# Mean nearest-neighbour distance, surface energy and work function for a set of films with (010) faces

Each of the 19 films with (010) faces in the table was calculated with PBEsol using VASP, and the columns give their mean nearest-neighbour distance, surface energy and work function.

```
crystal         crystal structure    film  mean nearest-neighbour distance (Å)  surface energy (J/m²)  work function (eV)
PtRu5(010)                   Pmmn   6.4 Å                                 2.59                   3.27                 5.4
IrWO5(010)                   Amm2   9.8 Å                                 1.88                   0.85                 5.2
TiNiS2(010)                  Imm2  16.9 Å                                 2.27                   1.52                 4.9
IrRuGe2(010)               Pmn2_1  17.6 Å                                 2.48                   2.42                 4.8
PdPtSi(010)                  Amm2  14.9 Å                                 2.41                   2.02                 4.8
TaNbP2(010)                  Imm2   5.0 Å                                 2.44                   3.02                 4.7
NbWMo(010)                   Fmm2  11.3 Å                                 2.70                   3.04                 4.7
HfMoAs4(010)                   Cm   6.7 Å                                 2.54                   1.64                 4.5
ReSb4(010)                    P-1  19.4 Å                                 2.63                   0.60                 4.5
Ta3CN2(010)                  Amm2  13.7 Å                                 2.06                   3.48                 4.5
TiSi2(010)                   Fddd   4.1 Å                                 2.46                   2.18                 4.5
ZrTiNiSi3(010)               Amm2   7.4 Å                                 2.40                   1.79                 4.3
Mg2Bi(010)                   Amm2   7.1 Å                                 3.05                   0.52                 3.9
NaCo2AgO4(010)               C2/m   7.2 Å                                 1.96                   1.47                 3.8
HfTaSi(010)                  Pnma   3.6 Å                                 2.58                   2.69                 3.7
LuYInNi2(010)                Amm2   5.7 Å                                 2.57                   1.53                 3.7
Ba2Bi3(010)                  Immm  11.7 Å                                 3.29                   0.49                 3.7
Ti2SiGe(010)                 Cmmm   6.5 Å                                 2.61                   1.20                 3.7
Sc2AlN3(010)                 C2/c   4.6 Å                                 2.06                   3.03                 3.5
```

Between the surface energy and the mean nearest-neighbour distance there is no clear relation in this table. With 3.04 J/m² and 3.03 J/m², NbWMo(010) and Sc2AlN3(010) are close in surface energy, yet their mean nearest-neighbour distance is 2.70 Å and 2.06 Å respectively.